For 13 crystals that contain oxygen, the mean nearest-neighbour distance and band gap were calculated with PBE, using CP2K, and are given below.

| crystal | structure | mean nearest-neighbour distance (Å) | band gap (eV) |
|---|---|---|---|
| TiSi3O8 | R3m | 1.6366 | 4.098 |
| SiGeO4 | P6_3mc | 1.6372 | 4.000 |
| ZrTiO4 | P-4m2 | 1.9955 | 2.344 |
| Sr3ZrTi2O9 | P4/mmm | 2.1490 | 1.727 |
| NbAl3O7 | Cmmm | 1.8945 | 1.199 |
| WMoO6 | P4cc | 1.8152 | 0.744 |
| Mg2ZrHfO6 | P4/mmm | 2.2068 | 0.602 |
| La2PdO4 | Cmce | 2.2537 | 0.397 |
| Sr2NbSbO6 | P4/mmm | 2.2347 | 0.000 |
| Sr2MoO4 | I4/mmm | 2.1559 | 0.000 |
| CaOsSO2 | P4/mmm | 2.2243 | 0.000 |
| Ba2TaSnO6 | Fm-3m | 2.2279 | 0.000 |
| Ca2CuO3 | Immm | 2.0730 | 0.000 |

A pair with nearly equal mean nearest-neighbour distance was Sr3ZrTi2O9, at 2.1490 Å, and Sr2MoO4, at 2.1559 Å. The band gap was 1.727 eV for the first and 0.000 eV for the second. Where the mean nearest-neighbour distance was larger, the band gap was usually smaller.

Mg2ZrHfO6 and Ca2CuO3 went against this. With a mean nearest-neighbour distance of 2.2068 Å, Mg2ZrHfO6 exceeded Ca2CuO3, at 2.0730 Å, yet the band gap of Mg2ZrHfO6 was 0.602 eV and thus larger than the 0.000 eV of Ca2CuO3. Of the crystals in the table, 3 contain titanium. Their band gap averaged 2.723 eV, whereas the others averaged 0.694 eV.

Some of these crystals exist only on paper, and calculations of this kind could not show whether all of them can be made.